The table holds 14 point defects in crystals that contain oxygen with their distance to the site's neighbours and change in volume per atom, all calculated with MACE-MPA-0 using MACE 0.3.16.

| crystal | crystal structure | defect | mean distance to neighbours (Å) | change in volume (%) |
|---|---|---|---|---|
| ZrSO | P4/nmm | As-doped, cell of 24 atoms | 2.9405 | 0.676 |
| Sr2ZrSnO6 | I4/m | Na-doped, cell of 30 atoms | 2.8088 | 0.038 |
| K2TaNbO6 | P4/mmm | 8.33% Cl | 2.3783 | 5.601 |
| CrAgO2 | R-3m | Pb-doped, cell of 28 atoms | 2.2931 | 1.188 |
| YAlO3 | Imma | Sc-doped, cell of 40 atoms | 2.1828 | −0.644 |
| HfO2 | Pca2_1 | 12.5% Nb | 2.1094 | −0.628 |
| Al2O3 | R-3c | Nb-doped, cell of 70 atoms | 2.0783 | 1.494 |
| MgZn3O4 | P3m1 | Fe-doped, cell of 32 atoms | 2.0391 | 0.474 |
| TaNb2BiO10 | Amm2 | Hf-doped, cell of 28 atoms | 2.0172 | 0.804 |
| Zn3CdO4 | R3m | 6.25% N | 2.0078 | −0.428 |
| SrTiO3 | cubic perovskite | Ta-doped, cell of 40 atoms | 1.9856 | 1.376 |
| Zr3SiO8 | P-43m | Ga-doped, cell of 48 atoms | 1.8854 | 1.444 |
| Al3GaO6 | R3 | 8.33% Si | 1.8329 | −0.547 |
| HfSiO4 | I4_1/amd | 16.7% Al | 1.7442 | 0.851 |

The distance to the site's neighbours does not follow the change in volume per atom in any obvious way here. Mean distance to the site's neighbours: 2.5449 Å over the 3 crystals that contain zirconium, 2.0608 Å over all others.